Elastic constant C13 and mean nearest-neighbour distance of crystals that contain selenium

We calculate the elastic constant C13 and mean nearest-neighbour distance of 8 crystals that contain selenium. We use PBEsol and run the calculations in VASP. The table below shows the results. We list the mean atomic mass for comparison. It comes from the formula, not from the calculations.

```
crystal,structure,C13 (GPa),mean nearest-neighbour distance (Å),mean atomic mass (u)
BaLi2Se2,I4/mmm,24.46,2.719,61.8
Na2Ag2TeSe,P4mm,27.29,2.882,78.0
Zn4Te3Se,P-4m2,42.87,2.568,90.4
Ca4PdSe6,R-3c,22.68,2.696,67.3
Ag2HgSnSe4,I-42m,48.74,2.595,106.4
Mg4TeSe3,P3m1,32.78,2.595,57.7
ZnCd2Te2Se,I-4m2,40.72,2.647,104.1
FeNiSe2,P-3m1,102.33,2.419,68.1
```

FeNiSe2 has the highest elastic constant C13 in the table, at 102.33 GPa. Ca4PdSe6 has the lowest, at 22.68 GPa. The mean nearest-neighbour distance and the elastic constant C13 tend to move in opposite directions. A larger mean nearest-neighbour distance usually goes with a lower elastic constant C13. An exception is Na2Ag2TeSe against Ca4PdSe6. Its mean nearest-neighbour distance is larger (2.882 Å against 2.696 Å), yet its elastic constant C13 is higher (27.29 GPa against 22.68 GPa).